Crystals that contain indium: calculated effective hole mass and band gap

We report the effective hole mass and band gap of 12 crystals that contain indium. Every value results from a calculation with r2SCAN+D3(BJ) in GPAW 26.7.0.

| crystal | structure | hole mass (mₑ) | band gap (eV) |
|---|---|---|---|
| Mg2In2Te2S3 | P-3m1 | 0.300 | 1.51 |
| Ga7InSe7S | P3m1 | 0.355 | 1.36 |
| Ga5InSe6 | Cm | 0.299 | 1.29 |
| Ga2In2Se3S | P3m1 | 0.369 | 1.08 |
| GaIn3Se2S2 | Pm | 0.304 | 1.05 |
| AlGaIn2Te4 | P3m1 | 0.283 | 0.85 |
| InTe | P-6m2 | 0.184 | 0.77 |
| GaIn5Te3Se3 | Cm | 0.214 | 0.77 |
| InTe | R3m | 0.185 | 0.75 |
| Ga2In2Te2SeS | Cm | 0.259 | 0.71 |
| In2TeSe | Cm | 0.200 | 0.69 |
| GaIn3Te4 | Pm | 0.186 | 0.62 |

Ga2In2Se3S has the largest effective hole mass in the table (0.369 mₑ), and InTe (P-6m2) has the smallest effective hole mass (0.184 mₑ). The band gap and the effective hole mass follow a common trend: where the band gap is larger, the effective hole mass is usually larger too. The trend does not hold for Mg2In2Te2S3 and Ga2In2Se3S. Although the band gap of Mg2In2Te2S3 is larger (1.51 eV against 1.08 eV), its effective hole mass is smaller (0.300 mₑ against 0.369 mₑ). We find a further counterexample in InTe (P-6m2) and In2TeSe. With 0.77 eV, InTe (P-6m2) has the larger band gap, while In2TeSe reaches 0.69 eV. The effective hole mass of InTe (P-6m2), however, is smaller, at 0.184 mₑ compared with 0.200 mₑ for In2TeSe. The 8 crystals that contain tellurium have a mean effective hole mass of 0.226 mₑ, and the remaining ones a mean effective hole mass of 0.332 mₑ.